## Crystals of space group R3m that contain oxygen compared by minimum direct gap, effective hole mass and effective electron mass

With PBE in VASP 6.6.1, we calculate the minimum direct gap, effective hole mass and effective electron mass of 9 crystals of space group R3m that contain oxygen and list them below. The formula fixes the mean atomic mass, so no calculation enters it.

```
crystal     minimum direct gap (eV)  hole mass (mₑ)  electron mass (mₑ)  mean atomic mass (u)
Zn2In2CdO6                    0.420             1.2                0.11                 51.71
Zn2Ga2CdO6                    0.373             0.9                0.14                 43.51
Mg2Zn5O7                      1.079             0.8                0.20                 34.82
ScZn3GaO6                     1.149             0.9                0.22                 36.98
Zn3AlGaO6                     1.198             1.1                0.24                 35.35
Zn2Al2CdO6                    0.735             1.2                0.27                 35.74
MgHfZn3O6                     1.736             2.4                0.33                 44.99
Sc2Zn2CdO6                    1.283             0.9                0.37                 39.01
KIO3                          2.546             0.7                0.46                 42.80
```

KIO3 has the largest minimum direct gap in the table, 2.546 eV, and Zn2Ga2CdO6 has the smallest minimum direct gap, 0.373 eV. The effective electron mass and the minimum direct gap mostly go up together in this table. The tendency fails for Zn2Al2CdO6 against ScZn3GaO6: the effective electron mass of Zn2Al2CdO6 is larger (0.27 mₑ versus 0.22 mₑ), and still its minimum direct gap is smaller (0.735 eV versus 1.149 eV).